Below are 16 crystals that contain bismuth. Their density, formation energy and volume per atom were computed at the PBE level with VASP 6.6.1. The mean atomic mass is not a calculated result. It follows directly from the chemical formula.

```
crystal           structure  density (g/cm³)  formation energy (eV/atom)  volume per atom (Å³)  mean atomic mass (u)
Ba4BiSb                Cmmm            5.355                     −0.8155                 45.48                   147
NaGaBiI              P6_3mc            3.932                     −0.0126                 45.25                   107
Cs3Bi2Br9             P-3m1            4.327                     −1.3592                 42.10                   110
SnBi2Te4               Cmme            6.888                     −0.1411                 36.06                   150
HgSnBiAs                R3m            7.100                      0.1367                 35.27                   151
Li3BiTe4              I-42m            4.601                     −0.4835                 33.40                    93
TlBiTeSe               C2/m            7.733                     −0.3738                 33.28                   155
BaMnPbBi               Imm2            7.650                     −0.2297                 33.02                   152
Sc6BiSb               P-6m2            5.386                     −0.4104                 23.14                    75
MnCoBiSb3                Pm            8.598                     −0.0156                 22.15                   115
Cr2BiP                P-6m2            7.784                      0.0723                 18.34                    86
Na2BiSbO4                C2            5.691                     −1.4504                 16.07                    55
BiSbO4                P-4m2            8.215                     −1.0575                 13.30                    66
BiAsO4                P-4m2            7.254                     −0.7206                 13.27                    58
BiFeO3     cubic perovskite            9.047                     −1.0591                 11.48                    63
LaAl2BiO6          P4_2/mcm            7.461                     −2.6840                 11.08                    50
```

Compare any two crystals in the table. In most cases, the one with the higher mean atomic mass also has the larger volume per atom. An exception to the trend: BaMnPbBi has a higher mean atomic mass than NaGaBiI (152 u against 107 u), but a smaller volume per atom (33.02 Å³ against 45.25 Å³). Likewise, TlBiTeSe does not follow the tendency when set beside Ba4BiSb. Its mean atomic mass of 155 u is higher than the 147 u of Ba4BiSb. Its volume per atom of 33.28 Å³ is nevertheless smaller than the 45.48 Å³ of Ba4BiSb. We now average the volume per atom over two groups. For the 5 crystals that contain oxygen, the mean is 13.04 Å³. For all others it is 33.41 Å³. Of all the crystals, Ba4BiSb has the largest volume per atom, with 45.48 Å³. At the other end stands LaAl2BiO6, with 11.08 Å³.